Here the calculated lattice parameter c, mean nearest-neighbour distance and density are shown for 17 crystals of the NiAs type that contain cobalt. The values come from PET-OMat-S calculations carried out in UPET 0.3.1. The mean atomic mass follows from the formula of each crystal, so it is known before any calculation is run.

| crystal | mean atomic mass (u) | c (Å) | mean nearest-neighbour distance (Å) | density (g/cm³) |
|---|---|---|---|---|
| AlCo | 42.96 | 7.73 | 2.489 | 5.8 |
| CoSi | 43.51 | 5.01 | 2.323 | 5.8 |
| CoS | 45.50 | 5.18 | 2.325 | 6.0 |
| CoP | 44.95 | 4.86 | 2.295 | 6.2 |
| CoSe | 68.95 | 5.19 | 2.461 | 7.8 |
| CoGe | 65.78 | 5.09 | 2.404 | 7.9 |
| CoAs | 66.93 | 5.03 | 2.415 | 8.0 |
| ZnCo | 62.16 | 8.34 | 2.571 | 8.4 |
| CoSb | 90.35 | 5.21 | 2.589 | 8.9 |
| CoTe | 93.27 | 5.33 | 2.613 | 8.9 |
| CoCu | 61.24 | 8.43 | 2.491 | 9.0 |
| CoAg | 83.40 | 9.14 | 2.710 | 9.5 |
| CoPd | 82.68 | 8.55 | 2.641 | 10.3 |
| CoRh | 80.92 | 8.36 | 2.592 | 10.5 |
| CoBi | 133.96 | 5.36 | 2.686 | 11.7 |
| CoPt | 127.01 | 8.56 | 2.649 | 15.5 |
| CoIr | 125.58 | 8.38 | 2.600 | 16.1 |

As a general tendency, the lattice parameter c and the mean nearest-neighbour distance rise together: crystals whose lattice parameter c is larger usually have a larger mean nearest-neighbour distance. CoTe and CoCu are one counterexample. The lattice parameter c of CoCu (8.43 Å) is larger than that of CoTe (5.33 Å), but the mean nearest-neighbour distance of CoCu (2.491 Å) is smaller than that of CoTe (2.613 Å).

In the series CoS 5.18 Å, CoSe 5.19 Å, CoTe 5.33 Å, only one element changes, moving down a group of the periodic table, and the lattice parameter c rises at each step. The largest lattice parameter c in the table belongs to CoAg (9.14 Å), and the smallest to CoP (4.86 Å).